This table covers 10 crystals of three elements. For each one it gives the effective hole mass and formation energy. We calculated these with r2SCAN+D3(BJ)-ATM, using the unnamed plane-wave code.

```
crystal           hole mass (mₑ)  formation energy (eV/atom)
In4As3P (Cmm2)              0.07                       −0.37
SnSeS (P3m1)                0.70                       −0.50
LiAg3O2 (R-3m)              0.58                       −0.58
Al3As2P (Cmc2_1)            0.38                       −0.64
In2SeS (Pmn2_1)             0.45                       −0.70
Al7AsP6 (Cm)                0.36                       −0.71
GaInS3 (R32)                0.66                       −0.75
SbI3F8 (P-1)                3.34                       −1.79
ZnSiO3 (R3c)                1.98                       −2.30
ScNbO4 (P-4m2)              1.30                       −3.26
```

In most cases, a higher formation energy goes with a smaller effective hole mass. There may be exceptions. SnSeS and Al7AsP6 go against this trend. The formation energy of SnSeS is higher (−0.50 eV/atom against −0.71 eV/atom). But its effective hole mass is larger (0.70 mₑ against 0.36 mₑ).